The density of states near the Fermi level and maximum shift of a host atom of 16 hydrogen interstitials were computed with r2SCAN. VASP was used for all runs, and the table shows the results.

```
crystal   crystal structure                            defect  DOS within 0.4 eV of the Fermi level (states/eV per atom)  max. shift of a host atom (Å)
Rh                      fcc  H interstitial, cell of 28 atoms                                                      1.327                           0.04
Cu3Ag            Cu3Au type  H interstitial, cell of 33 atoms                                                      0.281                           0.04
ZrH2                 I4/mmm  H interstitial, cell of 25 atoms                                                      0.237                           0.04
Ta                      bcc  H interstitial, cell of 33 atoms                                                      1.196                           0.06
TaN                 WC type  H interstitial, cell of 37 atoms                                                      0.073                           0.06
CrAl                 P4/nmm  H interstitial, cell of 33 atoms                                                      0.454                           0.08
Sr3AlO                Pm-3m  H interstitial, cell of 41 atoms                                                      0.588                           0.09
TiN               rock salt  H interstitial, cell of 33 atoms                                                      0.399                           0.12
SrN2                 I4/mmm  H interstitial, cell of 25 atoms                                                      0.494                           0.14
BaAlGe                P-6m2  H interstitial, cell of 25 atoms                                                      0.393                           0.21
YSe               rock salt  H interstitial, cell of 33 atoms                                                      0.483                           0.23
LaInO                P4/nmm  H interstitial, cell of 25 atoms                                                      0.364                           0.26
TaSiC2                  R3m  H interstitial, cell of 29 atoms                                                      0.291                           0.27
RhO2               P4_2/mnm  H interstitial, cell of 25 atoms                                                      0.527                           0.30
Si4GeSn3              P-43m  H interstitial, cell of 33 atoms                                                      0.133                           0.48
Si5Sn                  P3m1  H interstitial, cell of 37 atoms                                                      0.173                           0.59
```

Here the density of states near the Fermi level and the maximum shift of a host atom seem unrelated. Neither tracks the other in a clear way. The 3 crystals that contain silicon have a mean maximum shift of a host atom of 0.45 Å. The others have a mean of 0.13 Å.